### Gap between filled and empty levels and maximum atomic spin moment of point defects in crystals that contain magnesium

9 point defects in crystals that contain magnesium listed. Their gap between filled and empty levels and maximum atomic spin moment were calculated with HSE06, run in VASP. Before these runs, all structures were relaxed with r2SCAN.

```
crystal     crystal structure                             defect  gap between filled and empty levels (eV)  max. spin moment of an atom (μB)
MgSiO3                   Cmcm         In-doped, cell of 60 atoms                                       0.0                              0.06
MgAl2O4                spinel         Zn-doped, cell of 56 atoms                                       0.5                              0.12
MgMnCr4Se8              F-43m         Ti-doped, cell of 28 atoms                                       1.2                              4.45
MgSc2Se4               spinel  Mg interstitial, cell of 29 atoms                                       0.0                              0.00
MgCd2Se3               Cmc2_1         Sb-doped, cell of 24 atoms                                       0.8                              0.35
Mg3ZnO4                  P2/m         Cu-doped, cell of 32 atoms                                       3.1                              0.73
MgO2                     Pa-3                            12.5% B                                       2.0                              0.29
Mg2SiSnO6                  R3         Sb-doped, cell of 40 atoms                                       0.8                              0.26
Mg2ZnCd2S5               Imm2         As-doped, cell of 30 atoms                                       1.0                              0.31
```

Maximum atomic spin moment and gap between filled and empty levels tend to rise together here. There are exceptions. One case that does not fit: Sb-doped MgCd2Se3 against MgO2 with 12.5% B. The maximum atomic spin moment of Sb-doped MgCd2Se3 is larger (0.35 μB against 0.29 μB). Its gap between filled and empty levels is smaller (0.8 eV against 2.0 eV).